Computed net spin moments per atom of crystals that contain carbon

For 8 crystals that contain carbon, the table gives the net spin moments per atom. These values come from calculations with PBEsol+SOC, carried out in VASP. For the structures themselves we relied on a previous relaxation with PBEsol. The mean atomic mass is not a calculated result. It follows directly from the formula.

| crystal | net moment per atom (μB) | mean atomic mass (u) |
|---|---|---|
| Fe6Ge2C (P-62m) | 1.30 | 54.7 |
| FeCN2 (Cmcm) | 0.00 | 24.0 |
| Mn2FeC6N6 (P-31m) | 0.67 | 21.5 |
| Gd2C (R-3m) | 5.06 | 108.8 |
| SmB5C (P4mm) | 0.84 | 30.9 |
| NiCN2 (Cmcm) | 0.00 | 24.7 |
| Mn2FeAs6C6 (P-31m) | 0.67 | 45.8 |
| Mn2FeP6C6 (P-31m) | 0.13 | 28.2 |

The 5 crystals that contain iron have a mean net spin moment per atom of 0.55 μB, the others one of 1.97 μB. There is a tendency here: where the mean atomic mass is higher, the net spin moment per atom is mostly larger as well. NiCN2 does not fit this tendency: its mean atomic mass is higher than that of Mn2FeC6N6 (24.7 u against 21.5 u), yet its net spin moment per atom is smaller (0.00 μB against 0.67 μB).